# The work function, mean nearest-neighbour distance, density of states near the Fermi level and surface energy of films with (001) faces that contain germanium

For 12 films with (001) faces that contain germanium, the work function, mean nearest-neighbour distance, density of states near the Fermi level and surface energy were calculated with PBEsol, using GPAW 26.7.0, and are collected in the table below.

```
crystal         crystal structure    film  work function (eV)  mean nearest-neighbour distance (Å)  DOS within 0.2 eV of the Fermi level (states/eV per atom)  surface energy (J/m²)
HfGe2(001)                   Cmcm   7.5 Å                 4.2                                2.626                                                        0.4                   1.36
NiIrGe(001)                P4/nmm  12.2 Å                 5.0                                2.437                                                        0.9                   1.83
Ta3Si2Ge4(001)                 C2   6.7 Å                 4.3                                2.624                                                        0.9                   2.29
TaSiGe(001)                    C2  13.3 Å                 4.5                                2.566                                                        0.5                   2.25
TaGe2(001)                   Fddd   4.4 Å                 4.4                                2.619                                                        0.6                   1.72
PtGe4(001)                 P4/nbm   9.7 Å                 4.6                                2.577                                                        0.4                   0.64
MoGe(001)                   P2_13   9.9 Å                 4.3                                2.517                                                        0.7                   2.01
PtGe2(001)                   Pnnm   5.8 Å                 4.7                                2.425                                                        0.5                   1.13
ZrGe(001)               rock salt  16.2 Å                 4.4                                2.673                                                        0.2                   1.06
Pt2SiGe(001)               P2_1/c   3.7 Å                 4.9                                2.445                                                        0.6                   1.14
NiGe(001)                    Pnma   8.6 Å                 4.6                                2.334                                                        0.5                   1.69
PtGe(001)                    Pnma  12.1 Å                 4.6                                2.485                                                        0.3                   1.38
```

Of the crystals in the table, ZrGe(001) has the largest mean nearest-neighbour distance (2.673 Å) and NiGe(001) has the smallest mean nearest-neighbour distance (2.334 Å). On the whole, the work function and the mean nearest-neighbour distance move in opposite directions: where the work function is larger, the mean nearest-neighbour distance is mostly smaller. An exception can be seen in Pt2SiGe(001) and NiGe(001). With a work function of 4.9 eV against 4.6 eV, Pt2SiGe(001) has the larger work function, and still its mean nearest-neighbour distance is larger: 2.445 Å against 2.334 Å for NiGe(001).